A table of films that contain zirconium with their work function and density of states near the Fermi level

Here are 12 films that contain zirconium together with their work function and density of states near the Fermi level. These values are calculated, not measured: the method is vdW-DF-C09, and the program is SIESTA. The atomic positions and cell shapes were taken from a relaxation with PBEsol.

| crystal | crystal structure | film | work function (eV) | DOS within 0.2 eV of the Fermi level (states/eV per atom) |
|---|---|---|---|---|
| Zr2HfN3(10-10) | P-3m1 | 11.1 Å | 3.410 | 0.4 |
| Zr2TaN3(10-10) | – | 8 Å, Ta at the surface | 3.430 | 0.3 |
| ZrTi5N6(100) | C2/m | 6.4 Å | 3.075 | 0.4 |
| ZrRuP(010) | Pnma | 7.7 Å | 3.959 | 0.7 |
| ZrCu2P2(0001) | P-3m1 | 12.2 Å | 4.715 | 0.2 |
| ZrHfAs4(100) | Pmn2_1 | 5.5 Å | 4.514 | 0.4 |
| ZrN(10-10) | – | 8 Å, Zr at the surface | 2.725 | 0.4 |
| Zr2ZnAl2Ni(010) | C2/m | 7.6 Å | 3.753 | 0.9 |
| ZrV2Pt2Si(110) | – | 8 Å, Zr at the surface | 3.344 | 0.7 |
| Zr2MoN3(10-10) | – | 8 Å, Mo at the surface | 3.636 | 0.6 |
| ZrCuSn2(100) | P4/nmm | 6.2 Å | 4.142 | 0.8 |
| ZrHfN2(11-20) | P-6m2 | 7.9 Å | 3.349 | 0.5 |

There is no obvious tendency linking work function and density of states near the Fermi level among these crystals. If we sort by density of states near the Fermi level, Zr2ZnAl2Ni(010) comes out on top with 0.9 states/eV per atom and ZrCu2P2(0001) ends up last with 0.2 states/eV per atom.